Calculated band gap, effective electron mass, density and lattice parameter a of crystals of space group P4/nmm that contain tellurium

For each of 6 crystals of space group P4/nmm that contain tellurium, the band gap, effective electron mass, density and lattice parameter a were calculated using PBEsol as implemented in GPAW 26.7.0, and the results are collected in the following table.

\begin{tabular}{lrrrr}
\hline
crystal & band gap (eV) & electron mass (mₑ) & density (g/cm³) & a (Å) \\
\hline
KCuTe & 0.707 & 0.32 & 4.88 & 4.52 \\
BaAgTeF & 1.531 & 0.25 & 6.78 & 4.50 \\
KLiTe & 2.490 & 0.24 & 3.31 & 4.77 \\
KNaTe & 1.986 & 0.22 & 3.08 & 4.98 \\
CaAgTeF & 1.328 & 0.21 & 6.09 & 4.11 \\
NaAgTe & 0.377 & 0.07 & 5.79 & 4.48 \\
\hline
\end{tabular}

On the whole, the lattice parameter a tends to be larger where the band gap is larger. BaAgTeF and KCuTe depart from this trend: BaAgTeF has the larger band gap (1.531 eV against 0.707 eV), yet its lattice parameter a is smaller (4.50 Å against 4.52 Å). Across the table, the band gap is largest for KLiTe (2.490 eV) and smallest for NaAgTe (0.377 eV). Averaged over the 3 crystals that contain potassium, the band gap is 1.728 eV. For the other crystals the average is 1.079 eV.